# Crystals of two elements: shear modulus and volume per atom

Calculated shear modulus and volume per atom for 7 crystals of two elements are given in the table. The calculations used EAM as implemented in LAMMPS.

| crystal | structure | shear modulus (GPa) | volume per atom (Å³) |
|---|---|---|---|
| TaW3 | P4_2/mmc | 110.68 | 17.07 |
| Ag3W5 | C2/m | 87.06 | 16.95 |
| Pd2Pt7 | P-31m | 64.05 | 14.92 |
| Pd5Pt3 | Cmm2 | 63.12 | 14.67 |
| Ni3Pd | P-6m2 | 55.00 | 12.14 |
| Co4Pd | Immm | 54.82 | 12.05 |
| Co2Cu | P2/m | 62.06 | 11.34 |

Co4Pd shows the lowest shear modulus (54.82 GPa), and TaW3 the highest (110.68 GPa). The shear modulus and the volume per atom broadly rise together. Crystals with a higher shear modulus mostly also have a larger volume per atom. This does not hold for Co2Cu and Ni3Pd. Although the shear modulus of Co2Cu is higher (62.06 GPa compared with 55.00 GPa), its volume per atom is smaller (11.34 Å³ compared with 12.14 Å³).